What you see in the table are the refractive indices at 589 nm with excitons of 16 crystals that contain oxygen, calculated with HSE06+BSE using VASP 6.6.1. One thing to keep in mind is that the structures were relaxed with r2SCAN before these calculations were done. We didn't compute the mean atomic mass. It is set by the formula of each crystal.

```json
[
  {"crystal": "SiO2", "structure": "C222_1", "refractive index at 589 nm, with excitons": 1.543, "mean atomic mass (u)": 20.0},
  {"crystal": "NaAlO2", "structure": "P4_12_12", "refractive index at 589 nm, with excitons": 1.696, "mean atomic mass (u)": 20.5},
  {"crystal": "TiSi3O8", "structure": "Cmmm", "refractive index at 589 nm, with excitons": 2.048, "mean atomic mass (u)": 21.7},
  {"crystal": "Ca2SiO4", "structure": "I4/mmm", "refractive index at 589 nm, with excitons": 1.964, "mean atomic mass (u)": 24.6},
  {"crystal": "Li3SbO4", "structure": "P-43n", "refractive index at 589 nm, with excitons": 1.948, "mean atomic mass (u)": 25.8},
  {"crystal": "SiGeO4", "structure": "Cmmm", "refractive index at 589 nm, with excitons": 1.885, "mean atomic mass (u)": 27.5},
  {"crystal": "TiGeO4", "structure": "Pmn2_1", "refractive index at 589 nm, with excitons": 2.344, "mean atomic mass (u)": 30.7},
  {"crystal": "ZnGeO3", "structure": "R3c", "refractive index at 589 nm, with excitons": 2.078, "mean atomic mass (u)": 37.2},
  {"crystal": "ZrGeO4", "structure": "Pmn2_1", "refractive index at 589 nm, with excitons": 2.134, "mean atomic mass (u)": 38.0},
  {"crystal": "HfGeO4", "structure": "Pmn2_1", "refractive index at 589 nm, with excitons": 2.083, "mean atomic mass (u)": 52.5},
  {"crystal": "BaSrTaAlO6", "structure": "F-43m", "refractive index at 589 nm, with excitons": 2.171, "mean atomic mass (u)": 52.9},
  {"crystal": "ZrHfO4", "structure": "I4_1/a", "refractive index at 589 nm, with excitons": 2.268, "mean atomic mass (u)": 55.6},
  {"crystal": "AlBiO3", "structure": "R3c", "refractive index at 589 nm, with excitons": 2.586, "mean atomic mass (u)": 56.8},
  {"crystal": "Hf3TiO8", "structure": "Immm", "refractive index at 589 nm, with excitons": 2.229, "mean atomic mass (u)": 59.3},
  {"crystal": "Hf3GeO8", "structure": "Immm", "refractive index at 589 nm, with excitons": 2.104, "mean atomic mass (u)": 61.3},
  {"crystal": "YAuO2", "structure": "P6_3/mmc", "refractive index at 589 nm, with excitons": 2.659, "mean atomic mass (u)": 79.5}
]
```

If you scan the refractive index at 589 nm with excitons column, the top value belongs to YAuO2 with 2.659 and the bottom value to SiO2 with 1.543. If you sort by mean atomic mass, the refractive index at 589 nm with excitons tends to climb along with it. It is a tendency, not a strict rule. One pair that breaks the pattern is Hf3GeO8 and TiGeO4. The mean atomic mass of Hf3GeO8 is 61.3 u and that of TiGeO4 is 30.7 u, yet the refractive index at 589 nm with excitons of Hf3GeO8, 2.104, is lower than the 2.344 of TiGeO4. Group the crystals into those that contain silicon, 4 of them, and the others. The mean refractive index at 589 nm with excitons is 1.860 for the first group and 2.192 for the second. Here is a nice series: TiGeO4 2.344, ZrGeO4 2.134, HfGeO4 2.083. One element moves down its group, and the refractive index at 589 nm with excitons shrinks with each step.